Computed maximum shift of a host atom and density of states near the Fermi level for point defects in crystals that contain nickel

For 8 point defects in crystals that contain nickel, the maximum shift of a host atom and density of states near the Fermi level were calculated with PBEsol using the unnamed plane-wave code and are given below.

```
crystal      crystal structure                                                             defect  max. shift of a host atom (Å)  DOS within 0.4 eV of the Fermi level (states/eV per atom)
Al8NiCuMo2              P4/mmm        Ni-on-Mo antisite (next to 8 Al and 2 Cu), cell of 24 atoms                          0.062                                                       0.35
NiPdGe                  Pmn2_1                  Ge-on-Pd antisite (site 1 of 2), cell of 24 atoms                          0.208                                                       0.43
CoNiSi2                 Pmc2_1         Si vacancy (next to 4 Co, 2 Ni and 2 Si), cell of 31 atoms                          0.111                                                       0.44
Mg3Ni20B6                Fm-3m                  Mg-on-Ni antisite (3-fold site), cell of 29 atoms                          0.266                                                       0.66
ZnFe2Ni3                  Pmmm        Zn-on-Ni antisite (next to 8 Fe and 4 Ni), cell of 36 atoms                          0.038                                                       0.75
Mg3HfNi8                   R3m                         Ni vacancy (site 2 of 4), cell of 35 atoms                          0.028                                                       0.89
Fe8Co3Ni                 Pm-3m                                Ni-on-Co antisite, cell of 24 atoms                          0.014                                                       0.92
Fe6Co3Ni2Pd               Cmmm  Ni-on-Fe antisite (next to 4 Co, 4 Fe and 4 Ni), cell of 24 atoms                          0.028                                                       0.99
```

- The maximum shift of a host atom and the density of states near the Fermi level tend to run in opposite directions: a larger maximum shift of a host atom usually comes with a lower density of states near the Fermi level.
- The Mg-on-Ni antisite in Mg3Ni20B6 and the Ni-on-Mo antisite in Al8NiCuMo2 run against this tendency. The maximum shift of a host atom is 0.266 Å for the Mg-on-Ni antisite in Mg3Ni20B6 and 0.062 Å for the Ni-on-Mo antisite in Al8NiCuMo2, but the density of states near the Fermi level of the Mg-on-Ni antisite in Mg3Ni20B6, 0.66 states/eV per atom, is higher than that of the Ni-on-Mo antisite in Al8NiCuMo2, 0.35 states/eV per atom.
- Among these crystals, the maximum shift of a host atom is largest for the Mg-on-Ni antisite in Mg3Ni20B6, at 0.266 Å, and smallest for the Ni-on-Co antisite in Fe8Co3Ni, at 0.014 Å.